**Crystals that contain copper: Fermi velocity and density of states near the Fermi level**

Here we have 9 crystals that contain copper, and the table gives their Fermi velocity and density of states near the Fermi level as we calculate them with LDA in SIESTA. We take the crystal structures as relaxed beforehand with PBEsol, and compute everything here on top of them. We work out the mean atomic mass from the formula, so it isn't a result of the calculations.

```
crystal   structure  mean atomic mass (u)  mean Fermi velocity (×10⁵ m/s)  DOS within 0.2 eV of the Fermi level (states/eV per atom)
AlNiCu2       F-43m                    53                           8.262                                                        0.4
Ta2CuRh      I4/mmm                   132                           4.545                                                        0.8
ZrCu2Pd      P4/mmm                    81                           3.632                                                        0.8
TiNi2Cu     Heusler                    57                           3.355                                                        0.9
Ti2AlCu      I4/mmm                    47                           3.242                                                        1.2
AlCoCuIr      I-4m2                    85                           2.324                                                        1.1
NiCu2Pt       F-43m                    95                           2.135                                                        1.0
AlCoCuRu      I-4m2                    63                           2.064                                                        1.1
Ti2CuRh      P4/mmm                    66                           2.051                                                        1.2
```

The table shows a clear tendency. Crystals whose Fermi velocity is higher mostly have a density of states near the Fermi level that is lower. Ti2AlCu breaks this: its Fermi velocity is 3.242 ×10⁵ m/s against 2.135 ×10⁵ m/s for NiCu2Pt, so it has the higher Fermi velocity, yet its density of states near the Fermi level of 1.2 states/eV per atom is higher than the 1.0 states/eV per atom of NiCu2Pt. We get a mean density of states near the Fermi level of 0.8 states/eV per atom for the 3 crystals that contain nickel and 1.0 states/eV per atom for all the others.